**Formation energy and minimum direct gap of crystals of space group Cmcm**

Calculated values of formation energy and minimum direct gap for 11 crystals of space group Cmcm follow. Method: PBEsol, program: VASP.

| crystal | formation energy (eV/atom) | minimum direct gap (eV) |
|---|---|---|
| LaAlO3 | -3.3723 | 4.40 |
| Al2SnO5 | -2.5461 | 3.34 |
| VGaO4 | -2.2028 | 3.19 |
| Li2CrO4 | -2.0633 | 2.44 |
| BaBiIO2 | -1.9438 | 3.15 |
| Rb2PbO3 | -1.2754 | 1.31 |
| LiCuO | -1.1218 | 1.21 |
| CsCuO | -0.9956 | 1.12 |
| CsAuO | -0.8446 | 1.61 |
| AgH2ClO | -0.7724 | 1.90 |
| Na2CuP | -0.3500 | 0.74 |

A higher formation energy tends to go with a smaller minimum direct gap in this set. Counterexample: AgH2ClO, formation energy -0.7724 eV/atom, minimum direct gap 1.90 eV, against LiCuO, formation energy -1.1218 eV/atom, minimum direct gap 1.21 eV. The formation energy is higher for AgH2ClO, the minimum direct gap larger. 3 entries contain copper. Their formation energy averages -0.8225 eV/atom, compared with -1.8776 eV/atom for the others.